**Crystals of space group R3, with computed minimum direct gaps**

The table below lists the minimum direct gaps of 7 crystals of space group R3, as calculated with PBE in CP2K. All structures used here had been relaxed beforehand, with PBEsol. Unlike the other columns, the mean atomic mass is obtained from the formula alone and was not calculated.

```
crystal         minimum direct gap (eV)  mean atomic mass (u)
Li7SbO6                           3.711                 19.02
NaLiMoSnO6                        2.586                 34.06
Sc2AlBiO6                         2.972                 42.19
Na2Li2Ta3NbO12                    3.269                 44.38
GaIn3O6                           1.463                 51.02
GaInSn2O6                         1.494                 51.80
GaInBi2O6                         1.671                 69.85
```

Of the crystals listed, Li7SbO6 has the largest minimum direct gap (3.711 eV), while GaIn3O6 has the smallest minimum direct gap (1.463 eV). A tendency can be seen in the table: where the minimum direct gap is larger, the mean atomic mass is usually lower. If Na2Li2Ta3NbO12 is compared with NaLiMoSnO6, the tendency is seen to be reversed. The minimum direct gap of Na2Li2Ta3NbO12 (3.269 eV) is larger than that of NaLiMoSnO6 (2.586 eV), whereas its mean atomic mass (44.38 u) is higher than that of NaLiMoSnO6 (34.06 u). For the 3 crystals that contain indium, the minimum direct gap averages 1.543 eV. The remaining crystals average 3.135 eV.

Whether all of these crystals can actually be made is not shown by calculations of this kind, and some exist only on paper.